Formation energy, density and maximum zone-centre phonon frequency without LO shift of crystals that contain iridium

Below are calculated values of the formation energy, density and maximum zone-centre phonon frequency without LO shift for 13 crystals that contain iridium. The method throughout was PET-OMat-S, run in UPET 0.3.1.

```
crystal,structure,formation energy (eV/atom),density (g/cm³),"max. phonon at Γ, no LO shift (cm⁻¹)"
Hf4CoIr7,C2/m,-0.6541,17.821,279
CuIr,CsCl type,0.3060,16.122,231
CoIr2Ru3,P-3m1,0.0819,15.137,242
Zr4CoIr7,C2/m,-0.6690,14.723,270
TiCuIrW,P4mm,-0.0938,13.852,267
CuAgIr,P3m1,0.1737,13.754,219
PtIr3Ru2Si3,Amm2,-0.3603,13.653,426
Al3CoIr4,P3m1,-0.4090,13.532,381
Cu5AgPtIr,Pmm2,0.0235,12.587,236
GaNiIrBi,Pmn2_1,-0.0708,12.003,236
Ti2NiIrGe2,Pmn2_1,-0.6824,9.187,295
Hf2Ti5IrSi8,Pm,-0.6926,6.860,439
Al5Ni2IrRu,Pmm2,-0.2711,6.310,393
```

The maximum zone-centre phonon frequency without LO shift is highest for Hf2Ti5IrSi8 (439 cm⁻¹) and lowest for CuAgIr (219 cm⁻¹). Formation energy and maximum zone-centre phonon frequency without LO shift broadly run against each other here: a higher formation energy usually comes with a lower maximum zone-centre phonon frequency without LO shift. Al5Ni2IrRu goes against this: its formation energy is higher than that of Zr4CoIr7 (−0.2711 eV/atom against −0.6690 eV/atom), yet its maximum zone-centre phonon frequency without LO shift is higher (393 cm⁻¹ against 270 cm⁻¹). Formation energy hardly separates Ti2NiIrGe2 from Hf2Ti5IrSi8 (−0.6824 eV/atom and −0.6926 eV/atom), whereas maximum zone-centre phonon frequency without LO shift does so clearly (295 cm⁻¹ and 439 cm⁻¹). Mean maximum zone-centre phonon frequency without LO shift: 238 cm⁻¹ for the 4 crystals that contain copper, 329 cm⁻¹ for all the others.